Calculated values of the density of states near the Fermi level and distance to the site's neighbours are given below for 8 point defects in crystals that contain gold. They were obtained with PBEsol, using the unnamed code.

```
crystal,crystal structure,defect,DOS within 0.4 eV of the Fermi level (states/eV per atom),mean distance to neighbours (Å)
SrAuSi3,I4mm,"Cd-doped, +0.75% biaxial strain in the (001) plane, cell of 45 atoms",0.3,2.63
CuAuSn8,C222,4.17% Sb,0.4,2.94
In2AuSb3,Imm2,"Cd-doped, cell of 30 atoms",0.5,2.80
NbAu2,P6/mmm,8.33% Pt,0.3,2.83
AuSn,NiAs type,12.5% Ag,0.4,2.85
Ba3Zn2Au2P4,P-3m1,"Cu-doped, cell of 44 atoms",0.1,2.50
TiAu,P4/nmm,"Zn-doped, cell of 32 atoms",0.6,2.94
ThAu,Cmcm,"Ba-doped, cell of 24 atoms",1.0,3.26
```

A tendency is seen for the density of states near the Fermi level to increase with the distance to the site's neighbours: crystals with a larger distance to the site's neighbours mostly show a higher density of states near the Fermi level. An exception is provided by CuAuSn8 with 4.17% Sb and Cd-doped In2AuSb3. The distance to the site's neighbours is larger for CuAuSn8 with 4.17% Sb, at 2.94 Å compared with 2.80 Å, yet the density of states near the Fermi level of CuAuSn8 with 4.17% Sb is lower, at 0.4 states/eV per atom compared with 0.5 states/eV per atom. The values of the distance to the site's neighbours extend from 2.50 Å, obtained for Cu-doped Ba3Zn2Au2P4, up to 3.26 Å, obtained for Ba-doped ThAu.